## Table of density and minimum direct gap for crystals that contain oxygen

For 10 crystals that contain oxygen, density and minimum direct gap were calculated with LDA using the unnamed plane-wave code. The results are given below.

| crystal | density (g/cm³) | minimum direct gap (eV) |
|---|---|---|
| YScO3 (R-3) | 4.8 | 4.56 |
| ScAlO3 (R-3c) | 4.4 | 4.03 |
| Ba2Br2O (Ibam) | 5.2 | 3.07 |
| TiO2 (C2/m) | 3.8 | 3.03 |
| SrCaTi4Pb2O12 (I4/mmm) | 6.7 | 1.93 |
| Ba2HfTiO6 (P4/mmm) | 7.6 | 1.92 |
| InGaZnO4 (R3m) | 6.6 | 1.32 |
| SnO2 (P4_2/nmc) | 7.5 | 1.26 |
| WSb2O6 (Aea2) | 7.4 | 1.25 |
| CdSnO2 (P4mm) | 6.8 | 0.97 |

On the whole, minimum direct gap decreases as density increases. Entries with a higher density mostly show a smaller minimum direct gap. Ba2HfTiO6 and CdSnO2 deviate from this tendency. Ba2HfTiO6 has the higher density of the two (7.6 g/cm³ against 6.8 g/cm³), yet its minimum direct gap is larger than that of CdSnO2 (1.92 eV against 0.97 eV). The largest value of minimum direct gap is found for YScO3, the smallest for CdSnO2. The two values are 4.56 eV and 0.97 eV. As usual for LDA, volumes are expected to be slightly smaller, and densities slightly higher, than measured values.